**Table of mean nearest-neighbour distance and surface energy for films with (11-20) faces**

Calculated values of mean nearest-neighbour distance and surface energy are given for 14 films with (11-20) faces. All calculations were carried out in MACE 0.3.16 at the MACE-MPA-0 level.

```
crystal	crystal structure	film	mean nearest-neighbour distance (Å)	surface energy (J/m²)
ZrHfSe4(11-20)	R-3m	10.0 Å	2.623	-0.082
PdAs2O6(11-20)	P-31m	4.9 Å	1.815	0.436
LiGaGe(11-20)	P6_3mc	10.5 Å	2.605	0.588
EuGdO2(11-20)	R3m	7.7 Å	2.220	0.595
GaAlAs2(11-20)	R3m	6.0 Å	2.448	0.624
PtTe(11-20)	R-3m	4.0 Å	2.520	0.715
HfAl2CdO6(11-20)	P-3m1	5.1 Å	1.870	0.776
La2SeO2(11-20)	P-3m1	6.1 Å	2.469	0.826
Sc2In(11-20)	P6_3/mmc	5.0 Å	3.024	0.940
Ti(11-20)	hcp	4.3 Å	2.660	1.770
SiC(11-20)	R-3m	10.8 Å	1.708	1.854
TaCu(11-20)	R-3m	7.0 Å	2.638	1.863
ZrVC2(11-20)	R-3m	9.3 Å	2.073	2.490
ZrHfC2(11-20)	P-6m2	8.3 Å	2.244	3.029
```

The mean nearest-neighbour distances and surface energies in the table show no consistent connection. For the subset of 3 crystals that contain carbon, the average surface energy amounts to 2.458 J/m², whereas the other crystals average 0.823 J/m². The surface energies range from -0.082 J/m² for ZrHfSe4(11-20) to 3.029 J/m² for ZrHfC2(11-20).